A table of formation energy, density and density of states near the Fermi level for crystals that contain lutetium

What follows is a table of 15 crystals that contain lutetium with their formation energy, density and density of states near the Fermi level, each value calculated with PBEsol in SIESTA.

| crystal | formation energy (eV/atom) | density (g/cm³) | DOS within 0.2 eV of the Fermi level (states/eV per atom) |
|---|---|---|---|
| LuTiSO6 (P312) | -2.4210 | 5.959 | 0.46 |
| LuTaN2 (P6_3/mmc) | -1.9382 | 13.965 | 0.02 |
| LuScPCl (R3m) | -1.5780 | 6.024 | 0.40 |
| LuTe (NiAs type) | -1.1688 | 9.458 | 0.78 |
| LuTe (WC type) | -1.1505 | 9.386 | 0.98 |
| Lu2Pd2Sn (P4/mbm) | -0.9377 | 11.134 | 0.51 |
| Lu2Pd2Pb (P4/mbm) | -0.8258 | 12.248 | 0.53 |
| LuYAu6 (R-3m) | -0.6812 | 15.748 | 0.42 |
| Lu3AlC (Pm-3m) | -0.4886 | 9.107 | 0.23 |
| LuYAl6 (P4/mmm) | -0.4536 | 4.841 | 0.33 |
| LuAl3 (Cu3Au type) | -0.4499 | 5.997 | 0.31 |
| Lu2MgAl (Heusler) | -0.2432 | 7.441 | 0.54 |
| BaLu2Hf (P-6m2) | 0.2115 | 9.504 | 1.03 |
| BaLu2Ti (P-6m2) | 0.3007 | 7.985 | 1.16 |
| BaLu2Ta (P-6m2) | 0.4277 | 10.234 | 1.24 |

The density ranges from 4.841 g/cm³ for LuYAl6 up to 15.748 g/cm³ for LuYAu6. The density of states near the Fermi level and the density do not seem to be connected in any obvious way here. A similar density of states near the Fermi level does not guarantee a similar density: Lu2Pd2Pb and Lu2MgAl have densities of states near the Fermi level of 0.53 states/eV per atom and 0.54 states/eV per atom but densities of 12.248 g/cm³ and 7.441 g/cm³. The 4 crystals that contain aluminium have a mean density of 6.846 g/cm³, while the others average 10.150 g/cm³.